The maximum zone-centre phonon frequency without LO shift and minimum optical phonon frequency of 11 crystals of three elements are given in the table. All of them were obtained from calculations with MACE-MPA-0 in MACE.

```
crystal,"max. phonon at Γ, no LO shift (cm⁻¹)",min. optical phonon at Γ (cm⁻¹)
ScB4N5 (R3m),1149.52,70
WTeO6 (Cmmm),921.37,-86
ScAlO3 (P4/mbm),852.03,-188
AlIn3O6 (R3),606.70,128
ZrNbO4 (P2_1),605.65,103
HfVC (Pnma),514.84,57
InCoO3 (P6_3/mmc),481.71,-72
VGaP (P-62m),401.88,88
ScNbSn4 (I422),240.53,51
CoRe6Mo (P-6m2),179.98,79
Cu3Ag3Sn2 (Pm),158.28,46
```

There is no clear pattern linking the maximum zone-centre phonon frequency without LO shift to the minimum optical phonon frequency in these data.

A negative number in the frequency column should be read as an imaginary frequency. Where one appears, the structure cannot be stable in this form.